Listed below are 12 crystals that contain sulfur together with their formation energy and band gap, as calculated with SCAN+rVV10 using VASP 6.6.1.

```
crystal        structure  formation energy (eV/atom)  band gap (eV)
AsS          zinc blende                      0.4950           0.00
AsS             wurtzite                      0.3677           0.00
Hg2SeS             P-4m2                     -0.1799           0.00
HgS               P3_221                     -0.2318           1.77
In2Bi2Te5S            Pm                     -0.2606           0.28
NiS            rock salt                     -0.3681           0.00
HgPtS2              P3m1                     -0.4064           0.91
MgCu2SiSe3S           Cm                     -0.6695           1.46
CdS               P3_221                     -0.7130           1.44
MgCd3Se2S2           R3m                     -0.9259           1.27
ZrTiS6                Pm                     -1.3439           0.88
SrMnSO6             P312                     -2.0921           1.87
```

The table shows a tendency for the formation energy to be lower in crystals whose band gap is larger. One counterexample is HgS, whose band gap of 1.77 eV is larger than that of ZrTiS6 (0.88 eV). Its formation energy of -0.2318 eV/atom is nevertheless higher than the -1.3439 eV/atom found for ZrTiS6.